## Calculated minimum direct gap, ionisation energy and electron affinity of films that contain oxygen

Calculations with PBE in CP2K gave the minimum direct gap, ionisation energy and electron affinity of 12 films that contain oxygen, which are listed here. Structural relaxation preceded these calculations and was carried out with PBEsol.

| crystal | crystal structure | film | minimum direct gap (eV) | ionisation energy (eV) | electron affinity (eV) |
|---|---|---|---|---|---|
| Ti2GeSnO8(010) | Immm | 9.8 Å | 0.9 | 7.44 | 6.5 |
| SnSiO4(100) | Pmn2_1 | 7.4 Å | 0.4 | 6.46 | 6.0 |
| SiGeO4(010) | Pc | 14.1 Å | 2.9 | 8.03 | 5.1 |
| In2O3(100) | Pbcn | 16.0 Å | 1.0 | 5.93 | 5.0 |
| GeO2(0001) | P3_221 | 19.0 Å | 3.5 | 8.37 | 5.0 |
| ZnCdO2(11-20) | R3m | 5.0 Å | 1.1 | 5.67 | 4.6 |
| TaVCdO6(010) | Cm | 7.4 Å | 2.4 | 6.82 | 4.4 |
| AlInCu2O4(11-20) | R-3m | 6.1 Å | 0.3 | 4.52 | 4.3 |
| Ta2O5(110) | Cmmm | 11.0 Å | 2.8 | 6.56 | 4.2 |
| GaInO3(0001) | R-3 | 4.7 Å | 1.4 | 5.33 | 4.0 |
| ScIn2Cu3O6(010) | C2/m | 14.8 Å | 0.6 | 4.28 | 3.7 |
| HfTiO4(010) | P2_1/m | 7.7 Å | 3.9 | 7.42 | 3.5 |

At 3.9 eV, the minimum direct gap of HfTiO4(010) is the largest in the set. That of AlInCu2O4(11-20), 0.3 eV, is the smallest. Crystals with a higher ionisation energy tend to have a larger minimum direct gap. The tendency does not hold for Ti2GeSnO8(010) and Ta2O5(110). Although Ti2GeSnO8(010) has the higher ionisation energy, 7.44 eV compared with 6.56 eV, its minimum direct gap of 0.9 eV is smaller than the 2.8 eV of Ta2O5(110). Likewise, SnSiO4(100) has a higher ionisation energy than GaInO3(0001) (6.46 eV and 5.33 eV, respectively), while the minimum direct gap of SnSiO4(100) (0.4 eV) is smaller than that of GaInO3(0001) (1.4 eV). The 4 crystals that contain indium have a mean minimum direct gap of 0.8 eV, the others one of 2.2 eV.